### Summary of density and volume per atom for crystals of space group Pm-3m that contain aluminium

Using the unnamed code with PBE, we calculated the density and volume per atom of 7 crystals of space group Pm-3m that contain aluminium. The table summarizes the values. The mean atomic mass in the table is not a result of the calculations. It follows directly from the formula.

```
crystal,density (g/cm³),volume per atom (Å³),mean atomic mass (u)
AlMo3C,7.63,14.2,65.37
AlCu3N4,6.38,8.9,34.21
Al,2.22,20.2,26.98
NbAl3N4,5.10,9.4,28.73
HfAl3N,6.21,14.6,54.69
VAl3N4,4.51,8.7,23.49
TaAl3N4,7.04,9.4,39.74
```

In most cases, a higher density goes together with a higher mean atomic mass. Compare AlCu3N4 and HfAl3N: the density is higher for AlCu3N4 (6.38 g/cm³ as opposed to 6.21 g/cm³), yet the mean atomic mass of AlCu3N4 is lower, at 34.21 u against 54.69 u.

To obtain the density in g/cm³, take the mean atomic mass in u, divide it by the volume per atom in Å³, and multiply the result by 1.6605. Of the crystals in the table, AlMo3C has the highest density, at 7.63 g/cm³, and Al has the lowest, at 2.22 g/cm³.